**Calculated maximum atomic spin moment and formation energy of crystals that contain oxygen**

In the following table, 6 crystals that contain oxygen are compared by their maximum atomic spin moment and formation energy, each value calculated with PBE+U in VASP 6.6.1.

```
crystal	structure	max. spin moment of an atom (μB)	formation energy (eV/atom)
MnCuSbO4	Pnma	4.6	-1.49
RbLiCoO2	Cccm	2.6	-1.54
TaFeAgO4	P4_322	3.7	-2.13
LiVW2O9	P-3m1	0.0	-2.19
GdCuW2O8	P-1	6.8	-2.37
VCrOF5	P1	2.9	-2.96
```

The formation energy spans from -2.96 eV/atom for VCrOF5 up to -1.49 eV/atom for MnCuSbO4. As far as this table shows, the maximum atomic spin moment cannot be told from the formation energy.